For 6 point defects in crystals that contain silver, the table gives the maximum gap near the Fermi level and maximum atomic spin moment obtained from LAK calculations in VASP. The crystal structures had been relaxed with r2SCAN before these calculations.

```
crystal     crystal structure                        defect  max. gap near the Fermi level (eV)  max. spin moment of an atom (μB)
VAg3Se3S                  R3m    Cl-doped, cell of 32 atoms                               0.696                             1.314
Cs2AgBiBr6              Fm-3m    Te-doped, cell of 30 atoms                               0.904                             0.458
Ag3SeNO3                  R3c    Sn-doped, cell of 32 atoms                               0.715                             0.252
AgReO4                 I4_1/a  Ag vacancy, cell of 23 atoms                               2.631                             0.236
AlAgSiO4                  I-4    Sn-doped, cell of 35 atoms                               1.661                             0.207
K3Ag3As2                 R-3m    Si-doped, cell of 32 atoms                               1.107                             0.158
```

In general, a larger maximum atomic spin moment goes with a smaller maximum gap near the Fermi level in this table. With a maximum atomic spin moment of 0.236 μB, the Ag vacancy in AgReO4 exceeds Si-doped K3Ag3As2 (0.158 μB) in this respect, yet the maximum gap near the Fermi level of the Ag vacancy in AgReO4, 2.631 eV, is larger than that of Si-doped K3Ag3As2, 1.107 eV. Of all entries, the Ag vacancy in AgReO4 shows the largest maximum gap near the Fermi level and Cl-doped VAg3Se3S the smallest, with 2.631 eV and 0.696 eV respectively.